**Crystals of two elements: volume per atom and density**

For 7 crystals of two elements, the table gives the volume per atom and density as calculated with MACE-MPA-0 in MACE 0.3.16. The mean atomic mass is fixed by the formula and needs no calculation.

| crystal | mean atomic mass (u) | volume per atom (Å³) | density (g/cm³) |
|---|---|---|---|
| V2S5 (Cmmm) | 37.45 | 21.5 | 2.9 |
| NaI (rock salt) | 74.95 | 34.9 | 3.6 |
| AlGa (P4/mmm) | 48.35 | 17.2 | 4.7 |
| InSe (I4/mcm) | 96.90 | 29.3 | 5.5 |
| MoGe (P2_13) | 84.29 | 15.7 | 8.9 |
| PtSi (zinc blende) | 111.58 | 19.7 | 9.4 |
| PtRu (P-3m1) | 148.07 | 14.8 | 16.6 |

A higher density largely goes together with a higher mean atomic mass, though not for every pair of crystals. The tendency does not hold for AlGa and NaI. With a density of 4.7 g/cm³, AlGa exceeds NaI (3.6 g/cm³) in this respect, but its mean atomic mass of 48.35 u is lower than that of NaI, which is 74.95 u. Compared with AlGa, NaI has heavier atoms but also more room per atom (34.9 Å³ against 17.2 Å³). Because density is the mean atomic mass divided by the volume per atom, the larger volume makes NaI the less dense of the two. Of all crystals listed, PtRu shows the highest density, at 16.6 g/cm³, while V2S5 shows the lowest, at 2.9 g/cm³.